Comparison of crystals that contain titanium by mean nearest-neighbour distance, Poisson's ratio and transverse speed of sound

The table lists mean nearest-neighbour distance, Poisson's ratio and transverse speed of sound for 18 crystals that contain titanium, calculated with PET-MAD-S 1.6 in UPET 0.3.1. The formula alone fixes the mean atomic mass, so no calculation enters that column.

| crystal | mean nearest-neighbour distance (Å) | mean atomic mass (u) | Poisson's ratio | transverse speed of sound (km/s) |
|---|---|---|---|---|
| TiAl6W (C2/m) | 2.679 | 49.20 | 0.1973 | 4.235 |
| TiIr4RuW2 (Pmm2) | 2.677 | 160.69 | 0.2979 | 2.577 |
| Ti3W2MoSi3 (I4mm) | 2.639 | 76.83 | 0.3106 | 2.849 |
| TiAl2Cu (P-6m2) | 2.635 | 41.34 | 0.2595 | 3.507 |
| TiAl2Rh (P-6m2) | 2.615 | 51.19 | 0.3097 | 3.125 |
| TiZnTl2S4 (C2/m) | 2.586 | 81.28 | 0.2902 | 1.678 |
| Ti3MoSi3Ge (Pmm2) | 2.561 | 49.55 | 0.2718 | 3.585 |
| Ti3Cu (Pm-3n) | 2.559 | 51.79 | 0.2910 | 3.232 |
| BaTiS4 (C2/c) | 2.331 | 52.24 | 0.3250 | 2.082 |
| Zr3Hf2TiN6 (Cm) | 2.226 | 63.55 | 0.2422 | 3.841 |
| ZrHf2Ti2N5 (R3m) | 2.200 | 61.40 | 0.2503 | 3.863 |
| HfTiMo2N4 (P2/m) | 2.179 | 59.29 | 0.2403 | 4.257 |
| HfTi2TaN4 (Pmm2) | 2.160 | 63.90 | 0.1805 | 4.322 |
| ZrTi2VC4 (Pmmm) | 2.155 | 35.74 | 0.2169 | 5.456 |
| Ti3VC4 (I4/mmm) | 2.137 | 30.32 | 0.2211 | 5.765 |
| Ti4NbRuC3N3 (Pm) | 2.112 | 38.62 | 0.2571 | 4.721 |
| TiRuCN (Cm) | 2.020 | 43.74 | 0.2956 | 3.815 |
| TiMoN2 (R3m) | 1.948 | 42.96 | 0.4177 | 2.500 |

The Poisson's ratio ranges from 0.1805 for HfTi2TaN4 to 0.4177 for TiMoN2. As a rule, where the Poisson's ratio is higher, the transverse speed of sound is lower. Exceptions exist, among them Ti3W2MoSi3 and TiZnTl2S4. The Poisson's ratio of Ti3W2MoSi3 is higher (0.3106 versus 0.2902), while its transverse speed of sound is higher (2.849 km/s versus 1.678 km/s). Splitting the table gives a mean Poisson's ratio of 0.2283 for the 4 crystals that contain hafnium and 0.2830 for the rest.

Whether every crystal listed can be made remains open, since calculations of this kind do not show it. Some exist only on paper.